Change in volume per atom and distance to the site's neighbours computed for point defects in crystals that contain sulfur

The table lists the change in volume per atom and distance to the site's neighbours of 13 point defects in crystals that contain sulfur, as calculated with PBE in VASP 6.6.1.

| crystal | crystal structure | defect | change in volume (%) | mean distance to neighbours (Å) |
|---|---|---|---|---|
| ZnHgS2 | P3m1 | Cl-doped, cell of 36 atoms | 1.3 | 2.820 |
| ZnCo2S4 | spinel | P-doped, cell of 28 atoms | 0.0 | 2.266 |
| CdHgS2 | P3m1 | P-doped, cell of 36 atoms | -0.1 | 2.493 |
| Cd2HgSeS2 | P3m1 | In-doped, cell of 24 atoms | 1.1 | 2.619 |
| PbS | rock salt | 25% In | -2.8 | 2.976 |
| Cd2SeS | P3m1 | 11.1% As, −2.4% biaxial strain in the (0001) plane | 0.3 | 2.601 |
| CuS | P6_3/mmc | 16.7% As | 1.6 | 2.357 |
| Sn2Pb3S5 | C2/m | As-doped, cell of 30 atoms | -0.7 | 2.942 |
| Cd3HgSe2S2 | Pm | Al-doped, cell of 32 atoms | -0.7 | 2.355 |
| Hf2SN2 | P-3m1 | 8.33% C | 0.6 | 2.165 |
| ZnCd5Se5S | Cm | 20% Au | -2.1 | 2.596 |
| CrCuS2 | R3m | Br-doped, cell of 28 atoms | 2.0 | 2.850 |
| Cd4SeS3 | R3m | N-doped, cell of 32 atoms | -2.8 | 2.217 |

No systematic connection between the distance to the site's neighbours and the change in volume per atom can be made out from the values listed. Despite almost equal values of distance to the site's neighbours, 2.601 Å for Cd2SeS with 11.1% As and 2.596 Å for ZnCd5Se5S with 20% Au, the change in volume per atom is 0.3 % for the one and -2.1 % for the other. The distance to the site's neighbours ranges from 2.165 Å for Hf2SN2 with 8.33% C to 2.976 Å for PbS with 25% In.